For 14 crystals that contain barium I calculated the elastic constant C44, density and Young's modulus with r2SCAN, using the unnamed plane-wave code, and collected the results below.

| crystal | structure | C44 (GPa) | density (g/cm³) | Young's modulus (GPa) |
|---|---|---|---|---|
| Ba3P | P6_3/mcm | 1.8 | 3.1 | 12 |
| Ba3O | P6_3/mcm | 3.7 | 4.1 | 16 |
| BaSrSbCl | P4/mmm | 11.4 | 4.3 | 47 |
| BaB6 | Pm-3m | 114.8 | 4.3 | 318 |
| BaScBO3F2 | P-62c | 40.1 | 4.5 | 87 |
| BaClF | P4/nmm | 21.2 | 4.5 | 54 |
| BaAlGe | P-6m2 | 36.0 | 4.6 | 89 |
| BaCaTi2O6 | Fm-3m | 121.9 | 5.1 | 294 |
| BaCd2P2 | P-3m1 | 32.0 | 5.5 | 87 |
| Ba2Fe2Se2OF2 | I4/mmm | 41.1 | 5.8 | 92 |
| BaCd2As2 | P-3m1 | 26.5 | 6.1 | 75 |
| Ba2ZrSnO6 | P4/mmm | 96.5 | 6.7 | 250 |
| Ba2TiRuO6 | P4/mmm | 115.7 | 6.8 | 273 |
| BaRuO3 | cubic perovskite | 93.8 | 7.3 | 256 |

As a rule, though with exceptions, the elastic constant C44 is higher where the Young's modulus is higher. BaB6 and BaCaTi2O6 go against this. BaB6 has the higher Young's modulus of the two (318 GPa against 294 GPa), yet its elastic constant C44 is lower: 114.8 GPa against 121.9 GPa. The highest elastic constant C44 belongs to BaCaTi2O6 (121.9 GPa), the lowest to Ba3P (1.8 GPa).